**Table of formation energy and bulk modulus for crystals of space group R32 that contain oxygen**

The table below gives the formation energy and bulk modulus of 7 crystals of space group R32 that contain oxygen, calculated with MACE-MPA-0 in MACE 0.3.16.

```
crystal,formation energy (eV/atom),bulk modulus (GPa)
YAlO3,-3.24,173.52
YGaO3,-2.72,158.00
ZnCdC2O6,-1.55,102.85
YTlO3,-2.21,127.68
YInO3,-2.67,144.33
Sc3BiO6,-3.06,139.12
HfCdO3,-2.65,128.66
```

The values of bulk modulus span the interval between ZnCdC2O6, with 102.85 GPa, and YAlO3, with 173.52 GPa. Crystals with a higher bulk modulus tend to have a lower formation energy. Compare YGaO3 with Sc3BiO6: the bulk modulus is 158.00 GPa for YGaO3 and 139.12 GPa for Sc3BiO6, so higher for YGaO3, whereas the formation energy of YGaO3, -2.72 eV/atom, is higher than that of Sc3BiO6, -3.06 eV/atom. The mean bulk modulus is 150.88 GPa for the 4 crystals that contain yttrium and 123.54 GPa for the remainder. In the series YAlO3 173.52 GPa, YGaO3 158.00 GPa, YInO3 144.33 GPa, YTlO3 127.68 GPa, the bulk modulus falls at each step down the group.